## Log entry: maximum zone-centre phonon frequency without LO shift, minimum optical phonon frequency and mean nearest-neighbour distance of crystals of space group P3_121

Calculated values, PBEsol in GPAW: maximum zone-centre phonon frequency without LO shift, minimum optical phonon frequency and mean nearest-neighbour distance for 9 crystals of space group P3_121, one row per crystal. Unlike the other columns, the mean atomic mass is not computed but read off the formula.

| crystal | max. phonon at Γ, no LO shift (cm⁻¹) | mean atomic mass (u) | min. optical phonon at Γ (cm⁻¹) | mean nearest-neighbour distance (Å) |
|---|---|---|---|---|
| CdTe | 170.74 | 120.0 | 11 | 2.83 |
| HgTe | 164.19 | 164.1 | 22 | 2.74 |
| SiSe2 | 429.66 | 62.0 | 32 | 2.30 |
| SiS2 | 534.45 | 30.7 | 58 | 2.15 |
| Te | 125.79 | 127.6 | 81 | 2.90 |
| SnO2 | 759.96 | 50.2 | 96 | 1.95 |
| S | 468.28 | 32.1 | 120 | 2.08 |
| SiO2 | 1130.75 | 20.0 | 122 | 1.63 |
| Se | 200.81 | 79.0 | 129 | 2.44 |

- Te has the largest mean nearest-neighbour distance in the table (2.90 Å), and SiO2 has the smallest mean nearest-neighbour distance (1.63 Å).
- On the whole the maximum zone-centre phonon frequency without LO shift falls as the mean nearest-neighbour distance rises, with some exceptions.
- CdTe and HgTe do not fit the trend: mean nearest-neighbour distance 2.83 Å against 2.74 Å, yet maximum zone-centre phonon frequency without LO shift 170.74 cm⁻¹ against 164.19 cm⁻¹, so the maximum zone-centre phonon frequency without LO shift of CdTe is higher.
- Replacing one element by the next in its group, SiO2 1.63 Å, SiS2 2.15 Å, SiSe2 2.30 Å, raises the mean nearest-neighbour distance each time.